Below are the volume per atom and minimum optical phonon frequency of 14 crystals of space group C2 that contain phosphorus. All values come from PET-MAD-S 1.6 calculations run in UPET 0.3.1.

| crystal | volume per atom (Å³) | min. optical phonon at Γ (cm⁻¹) |
|---|---|---|
| Cd2Ge2AsP3 | 23.1 | 61 |
| Cd2Sn2Sb3P | 32.3 | 43 |
| Cd2Si2Sb3P | 27.7 | 43 |
| Ta2Nb2AsP3 | 16.3 | 104 |
| Ga4P3F3 | 17.0 | 70 |
| Cd2Si2AsP3 | 21.9 | 64 |
| Cd2Sn2AsP3 | 26.2 | 56 |
| In2AsP | 27.0 | 54 |
| In5As2P3 | 26.8 | 67 |
| Nb4AsP3 | 16.4 | 139 |
| Sc2In2P3F3 | 20.4 | 64 |
| B5As2P3 | 12.4 | 223 |
| Cd2Pb2Sb3P | 33.8 | 38 |
| Ga2AsP | 21.5 | 80 |

On the whole, the volume per atom goes down as the minimum optical phonon frequency goes up: where the minimum optical phonon frequency is higher, the volume per atom is mostly smaller. One exception is In5As2P3 compared with Cd2Ge2AsP3: In5As2P3 has the higher minimum optical phonon frequency of the two (67 cm⁻¹ against 61 cm⁻¹), yet its volume per atom is larger (26.8 Å³ against 23.1 Å³).

Among the 6 crystals that contain cadmium, the mean minimum optical phonon frequency comes to 51 cm⁻¹. The other crystals reach a mean of 100 cm⁻¹. We can follow one group of the periodic table in the series Cd2Si2AsP3 64 cm⁻¹, Cd2Ge2AsP3 61 cm⁻¹, Cd2Sn2AsP3 56 cm⁻¹. With each step down, the minimum optical phonon frequency drops.